Crystals of space group C2 and their maximum zone-centre phonon frequency without LO shift, density, minimum optical phonon frequency and Poisson's ratio

This table collects calculated maximum zone-centre phonon frequency without LO shift, density, minimum optical phonon frequency and Poisson's ratio for 14 crystals of space group C2, obtained with GFN1-xTB as implemented in tblite 0.8.0.

```
crystal    max. phonon at Γ, no LO shift (cm⁻¹)  density (g/cm³)  min. optical phonon at Γ (cm⁻¹)  Poisson's ratio
In2AsP                                    335.6             5.11                            30.71            0.358
SiGe4Sn                                   365.6             5.40                            42.60            0.244
In7As2P5                                  347.8             4.88                            49.26            0.350
TaSi5Ge6                                  330.4             4.56                            50.42            0.362
In5As2P3                                  342.5             5.00                            50.59            0.348
Si5Ge6Sn                                  343.4             4.05                            56.35            0.294
Al3Ga4As7                                 332.8             4.57                            61.44            0.295
Al2AsP                                    405.6             3.09                            71.87            0.293
Ga3In2P5                                  353.8             4.17                            79.72            0.291
Al5As2P3                                  406.2             2.93                           103.20            0.285
HfTi5C2N2                                 524.2             6.66                           109.91            0.340
ZrTi5C2N2                                 557.5             5.49                           134.23            0.329
Si5SnC6                                   779.6             3.97                           168.78            0.239
B5As2P3                                   754.6             3.98                           213.40            0.173
```

Among these crystals, the highest Poisson's ratio belongs to TaSi5Ge6, at 0.362, and the lowest to B5As2P3, at 0.173. On the whole, the Poisson's ratio runs against the maximum zone-centre phonon frequency without LO shift, with a higher maximum zone-centre phonon frequency without LO shift usually accompanied by a lower Poisson's ratio.

One case against the tendency: In7As2P5, with a higher maximum zone-centre phonon frequency without LO shift than Al3Ga4As7 (347.8 cm⁻¹ against 332.8 cm⁻¹), has a Poisson's ratio of 0.350, which is higher than the 0.295 of Al3Ga4As7. The 3 crystals that contain tin have a mean Poisson's ratio of 0.259, while the others average 0.311.